### Table of Fermi velocity and density of states near the Fermi level for crystals of two elements

For 15 crystals of two elements, the Fermi velocity and density of states near the Fermi level were calculated with LDA (VWN) using FLEUR. The values are given below. Geometries were taken from a previous relaxation with PBE+D3(BJ). The mean atomic mass in the table is not a result of the calculations but follows directly from the formula.

| crystal | structure | mean Fermi velocity (×10⁵ m/s) | mean atomic mass (u) | DOS within 0.2 eV of the Fermi level (states/eV per atom) |
|---|---|---|---|---|
| FeS | P4/nmm | 3.060 | 43.95 | 0.53 |
| NiS | P4/nmm | 3.394 | 45.38 | 1.05 |
| NbS2 | CdI2 type | 4.868 | 52.34 | 0.54 |
| NbS2 | R3m | 2.548 | 52.34 | 0.86 |
| VSe2 | CdI2 type | 3.084 | 69.63 | 0.79 |
| CuSe | P4/nmm | 4.831 | 71.26 | 0.67 |
| InS | NiAs type | 7.318 | 73.44 | 0.34 |
| ZnSe2 | CdI2 type | 6.845 | 74.44 | 0.66 |
| TaS2 | CdI2 type | 5.544 | 81.69 | 0.47 |
| NbSe2 | R3m | 2.630 | 83.62 | 0.87 |
| PdAs2 | I4/mmm | 7.888 | 85.42 | 0.41 |
| RuSe2 | CdI2 type | 2.882 | 86.34 | 1.24 |
| InSe | rock salt | 8.632 | 96.90 | 0.49 |
| WGe2 | I4/mmm | 4.709 | 109.70 | 0.29 |
| LaI2 | I4/mmm | 4.190 | 130.90 | 0.42 |

A higher density of states near the Fermi level mostly goes together with a lower Fermi velocity in this table. An exception is found for ZnSe2 and LaI2: ZnSe2 has the higher density of states near the Fermi level of the two (0.66 states/eV per atom against 0.42 states/eV per atom), yet its Fermi velocity is higher (6.845 ×10⁵ m/s against 4.190 ×10⁵ m/s).